Table of crystals of space group F-43m that contain cadmium with elastic constant C44, maximum zone-centre phonon frequency without LO shift and Young's modulus

The table below lists the elastic constant C44, maximum zone-centre phonon frequency without LO shift and Young's modulus of 12 crystals of space group F-43m that contain cadmium, all calculated with PET-OMAD-S in UPET 0.3.1.

```
crystal     C44 (GPa)  max. phonon at Γ, no LO shift (cm⁻¹)  Young's modulus (GPa)
LiMgCdPd         48.6                                348.09                     66
LiGaCdPt         47.0                                333.02                     61
Li2CdIr          45.9                                373.47                     45
Li2InCd          42.5                                316.01                     54
Li2TlCd          36.6                                296.55                     43
Li2CdPt          35.5                                359.70                     35
MgIn4CdS8        32.6                                353.69                     60
Li2MgCd          29.8                                332.89                     39
Li2CdAg          29.2                                348.32                     33
Na2CdPb          19.4                                163.54                     28
MgIn4CdTe8       19.3                                228.59                     32
MgIn4CdSe8       12.8                                235.75                     31
```

As a rough rule, crystals with a higher Young's modulus here also tend to have a higher elastic constant C44, though not in every case. MgIn4CdS8 and Li2CdIr go against the trend. The Young's modulus is higher for MgIn4CdS8 (60 GPa versus 45 GPa), but the elastic constant C44 of MgIn4CdS8 (32.6 GPa) is lower than that of Li2CdIr (45.9 GPa). Of all the entries, Na2CdPb has the lowest Young's modulus (28 GPa), while LiMgCdPd has the highest (66 GPa). Compare LiGaCdPt and MgIn4CdS8. Their Young's modulus is almost equal, 61 GPa and 60 GPa, while the elastic constant C44 is 47.0 GPa for LiGaCdPt and 32.6 GPa for MgIn4CdS8. The series MgIn4CdS8 60 GPa, MgIn4CdSe8 31 GPa, MgIn4CdTe8 32 GPa swaps a single element for the next one down its group, but the Young's modulus neither rises nor falls all the way.